### The minimum direct gap and electron affinity of films that contain phosphorus

The table below lists the calculated minimum direct gap and electron affinity of 8 films that contain phosphorus. All values were obtained with r2SCAN in GPAW. The crystal structures used here had previously been relaxed with PBEsol.

| crystal | crystal structure | film | minimum direct gap (eV) | electron affinity (eV) |
|---|---|---|---|---|
| SrCaPBr(110) | P4/mmm | 12.3 Å | 0.8 | 2.6 |
| GaInAsP(11-20) | P3m1 | 8.1 Å | 1.8 | 3.7 |
| YInP2(110) | – | 8 Å, Y at the surface | 1.0 | 3.8 |
| Al2AsP(11-20) | P3m1 | 11.8 Å | 2.0 | 3.8 |
| Ga2InP3(100) | Imm2 | 7.9 Å | 1.7 | 4.0 |
| InP(110) | zinc blende | 14.5 Å | 1.4 | 4.0 |
| AlGa2AsP2(100) | I-4m2 | 5.9 Å | 0.9 | 5.0 |
| AlGa2As2P(010) | Imm2 | 5.9 Å | 0.9 | 5.1 |

Among these crystals, Al2AsP(11-20) has the largest minimum direct gap, at 2.0 eV, and SrCaPBr(110) the smallest, at 0.8 eV. Within this set, minimum direct gap and electron affinity vary without an evident link.